## Calculated minimum direct gap and ionisation energy of films that contain niobium

Each row of the table is one of 12 films that contain niobium, with its minimum direct gap and ionisation energy as obtained from r2SCAN calculations in VASP. Before these calculations, the structures had been relaxed with a different method, PBEsol.

```
crystal,crystal structure,film,minimum direct gap (eV),ionisation energy (eV)
LiNbO2(11-20),P6_3/mmc,7.2 Å,0.521,3.02
NbNO(010),P2_1/c,10.0 Å,1.083,3.11
NbSiC2(11-20),P6_3mc,6.4 Å,0.747,4.22
NbSi2C3(11-20),P3m1,6.3 Å,0.225,4.32
Nb2Te3(010),C2/m,3.6 Å,0.339,4.79
Ba2YNbO6(110),–,"9 Å, O at the surface",2.755,5.50
TaNbO5(010),P2_1/m,5.7 Å,2.888,6.43
NbInO4(001),P2/c,7.7 Å,3.174,6.83
NbGaO4(001),C2/m,12.6 Å,3.990,7.21
LaNbSi2O8(100),I-4m2,10.3 Å,2.808,7.24
YNbO4(010),P2/c,10.8 Å,3.693,7.32
NbAlO4(100),C2/m,5.8 Å,4.321,7.93
```

The minimum direct gap mostly follows the ionisation energy, so that a higher ionisation energy tends to come with a larger minimum direct gap. This does not hold for Nb2Te3(010) and NbNO(010). Although Nb2Te3(010) has the higher ionisation energy of the two (4.79 eV against 3.11 eV), its minimum direct gap is smaller, at 0.339 eV against 1.083 eV.